This file holds defect formation energy, maximum shift of a host atom and outward shift of the neighbours for 13 silicon vacancies in crystals that contain germanium. The values come from MACE-MPA-0 calculations run in MACE.

```
crystal    crystal structure                                                                                          defect  defect formation energy (eV)  max. shift of a host atom (Å)  mean outward shift of neighbours (Å)
Si5Ge2                   R3m                                                     Si vacancy (site 3 of 10), cell of 41 atoms                           2.6                           1.98                                -0.541
Si15Ge                    Cm                                                     Si vacancy (site 7 of 15), cell of 47 atoms                           2.2                           1.88                                -0.535
Si6Ge5Sn                  Cm                                                      Si vacancy (site 3 of 6), cell of 23 atoms                           1.3                           0.51                                -0.307
Si2Ge3Sn               I-4m2                                                                    Si vacancy, cell of 29 atoms                           1.6                           0.47                                -0.327
Si7Ge                  P-43m                                            Si vacancy (next to 1 Ge and 3 Si), cell of 31 atoms                           2.4                           0.44                                -0.280
SiGe2                   P3m1                                                     Si vacancy (next to 4 Ge), cell of 35 atoms                           2.1                           0.39                                -0.287
SiGe                   P-3m1  Si vacancy (next to 3 Ge and 1 Si), −1.2% biaxial strain in the (0001) plane, cell of 31 atoms                           2.1                           0.27                                -0.257
Si2GeN4               P2_1/m                                                      Si vacancy (site 1 of 2), cell of 27 atoms                          11.5                           0.21                                 0.048
W3Si4Ge2                Fmm2                                       Si vacancy (next to 4 Ge, 1 Si and 5 W), cell of 26 atoms                           1.4                           0.21                                -0.027
Si3GeO8                 Cmmm                                                      Si vacancy (site 1 of 2), cell of 23 atoms                          13.5                           0.18                                 0.118
Si3Ge3N8                 P-6                                                                    Si vacancy, cell of 27 atoms                          11.4                           0.18                                 0.055
Si3Ge2C5                 R3m                                                      Si vacancy (site 1 of 3), cell of 39 atoms                           4.4                           0.10                                 0.091
W3MoSi7Ge               Amm2                                       Si vacancy (next to 1 Mo, 5 Si and 4 W), cell of 23 atoms                           2.3                           0.08                                -0.029
```

The outward shift of the neighbours is largest for the Si vacancy in Si3GeO8 and smallest for the Si vacancy in Si5Ge2. The values are 0.118 Å and -0.541 Å. As a rule of thumb, a larger maximum shift of a host atom comes with a smaller outward shift of the neighbours in this table. Some crystals do not follow it. One exception is the Si vacancy in Si3GeO8. It has a larger maximum shift of a host atom than the Si vacancy in W3MoSi7Ge (0.18 Å against 0.08 Å), but its outward shift of the neighbours is larger (0.118 Å against -0.029 Å). The defects are neutral. Their energies are for atoms exchanged with the pure elements.